The maximum zone-centre phonon frequency without LO shift and mean nearest-neighbour distance of crystals of space group Cmcm, as calculated

The table lists maximum zone-centre phonon frequency without LO shift and mean nearest-neighbour distance for 13 crystals of space group Cmcm. I calculated every value with PBEsol, running the unnamed code.

| crystal | max. phonon at Γ, no LO shift (cm⁻¹) | mean nearest-neighbour distance (Å) |
|---|---|---|
| RbPbI3 | 108.45 | 3.282 |
| Th3Cd5 | 146.23 | 3.016 |
| Cu2AgSn | 200.18 | 2.678 |
| Ti2V | 265.90 | 2.614 |
| ThRbCuS3 | 339.35 | 2.564 |
| ThCuAgS3 | 299.01 | 2.466 |
| FeCo3Ge | 300.42 | 2.389 |
| NiP | 310.77 | 2.265 |
| NbV2C | 573.98 | 2.230 |
| TiV2C | 551.57 | 2.202 |
| Hf3N2O3 | 720.58 | 2.083 |
| VC | 611.99 | 1.985 |
| Ti3N2O3 | 727.37 | 1.951 |

On the whole, the maximum zone-centre phonon frequency without LO shift falls as the mean nearest-neighbour distance rises in this table. Against this, ThRbCuS3 has a larger mean nearest-neighbour distance than FeCo3Ge (2.564 Å against 2.389 Å), while its maximum zone-centre phonon frequency without LO shift is higher: 339.35 cm⁻¹ against 300.42 cm⁻¹.